VASP was used to compute the electron affinity and band gap of 8 films with (10-10) faces with PBEsol. The table collects the results.

| crystal | crystal structure | film | electron affinity (eV) | band gap (eV) |
|---|---|---|---|---|
| AlIn5N6(10-10) | P31m | 15.6 Å | 4.9 | 0.5 |
| Cd3Hg3TeSe2S3(10-10) | P31m | 12.8 Å | 4.8 | 0.7 |
| GaAs(10-10) | – | 10 Å, As at the surface | 4.0 | 1.0 |
| AlAgO2(10-10) | P6_3/mmc | 12.5 Å | 4.1 | 1.2 |
| SnC(10-10) | P6_3mc | 9.2 Å, H-capped | 2.7 | 1.7 |
| ScAl2InO6(10-10) | P-3m1 | 8.4 Å | 3.9 | 2.0 |
| Mg3ZnO4(10-10) | – | 12 Å, Zn at the surface | 3.7 | 2.1 |
| Cs2MgCdBr6(10-10) | P-3m1 | 6.6 Å | 2.3 | 3.5 |

- The band gap and the electron affinity tend to move in opposite directions. Where the band gap is larger, the electron affinity is usually smaller.
- AlAgO2(10-10) and GaAs(10-10) go against the trend. The band gap is 1.2 eV for AlAgO2(10-10) and 1.0 eV for GaAs(10-10). But the electron affinity is 4.1 eV for AlAgO2(10-10) and 4.0 eV for GaAs(10-10), so it is larger for AlAgO2(10-10).
- The 3 crystals that contain aluminium have a mean electron affinity of 4.3 eV. The others average 3.5 eV.
- AlIn5N6(10-10) has the largest electron affinity in the table, at 4.9 eV. Cs2MgCdBr6(10-10) has the smallest, at 2.3 eV.